Crystals of four elements: density, elastic constant C44 and elastic constant C11

The table gives calculated density, elastic constant C44 and elastic constant C11 for 19 crystals of four elements. The calculations were done in MACE 0.3.16 at the MACE-MPA-0 level.

```
crystal,density (g/cm³),C44 (GPa),C11 (GPa)
K2TaRuO6 (Fm-3m),6.0,69,322.85
Ca2AlSbO6 (Fm-3m),4.6,106,276.55
CaTiTeO2 (P4/mmm),4.5,4,211.53
ZrHfTi2N4 (P4mm),8.0,105,444.54
Sc2GaInO6 (P-6m2),5.0,80,248.46
Cr3Fe3Ni2N2 (P-4m2),7.4,86,407.68
ScAl2InSe6 (R3),4.9,22,95.69
ZrHf2CN2 (I4mm),11.2,151,503.95
HfSi3PbO9 (P-6c2),5.1,47,156.05
La3PrCl4O4 (I4mm),5.4,22,139.83
Ba3Zr2PbO9 (P-3m1),6.6,76,225.93
KLaRu2Se6 (P4/mmm),6.0,7,77.60
LaCeTeO2 (I4mm),6.7,30,135.61
MgZnAl4S8 (F-43m),2.9,57,122.44
HfWMoC2 (R3m),12.8,80,430.95
SrGdCuO4 (I4mm),6.9,68,216.80
La2ScTiO6 (Fm-3m),6.1,31,317.73
Y2ScAlO6 (P4/mmm),4.9,88,315.78
Na2TaAsO6 (R-3),6.0,26,287.78
```

Looking at the elastic constant C11, the two ends are ZrHf2CN2 (503.95 GPa) and KLaRu2Se6 (77.60 GPa). Most of the time, the crystals whose elastic constant C44 is higher are also the ones whose elastic constant C11 is higher.

Ba3Zr2PbO9 and La2ScTiO6 depart from this pattern. The elastic constant C44 is higher for Ba3Zr2PbO9 (76 GPa) than for La2ScTiO6 (31 GPa), yet the elastic constant C11 of Ba3Zr2PbO9, at 225.93 GPa, is lower than the 317.73 GPa found for La2ScTiO6. The 3 crystals that contain nitrogen have a mean elastic constant C11 of 452.06 GPa, compared with 223.85 GPa for the others.